Elastic constant C44, shear modulus and formation energy for crystals that contain bismuth

This table holds calculated elastic constant C44, shear modulus and formation energy of 8 crystals that contain bismuth. Method: PBE, program: unnamed code.

| crystal | structure | C44 (GPa) | shear modulus (GPa) | formation energy (eV/atom) |
|---|---|---|---|---|
| V2MnCoBi2 | R3m | 50 | 30 | 0.2218 |
| GaIn4Bi5 | I-4m2 | 17 | 13 | 0.0163 |
| GaInBiP | R3m | 20 | 23 | -0.1021 |
| AlInBiAs | R3m | 20 | 23 | -0.1172 |
| KBiS2 | R-3m | 23 | 23 | -0.8137 |
| ScAlBi2O6 | R3 | 49 | 52 | -2.0551 |
| ScAlBi2O6 | P-6m2 | 80 | 46 | -2.0798 |
| Al3BiO6 | R3 | 73 | 87 | -2.3904 |

The highest formation energy belongs to V2MnCoBi2 (0.2218 eV/atom), the lowest to Al3BiO6 (-2.3904 eV/atom). The formation energy and the shear modulus tend to move in opposite directions: a higher formation energy mostly comes with a lower shear modulus. Compare V2MnCoBi2 and GaInBiP: the formation energy is higher for V2MnCoBi2 (0.2218 eV/atom, against -0.1021 eV/atom), but the shear modulus is higher (30 GPa, against 23 GPa). The 3 crystals that contain oxygen have a mean formation energy of -2.1751 eV/atom, the others one of -0.1590 eV/atom.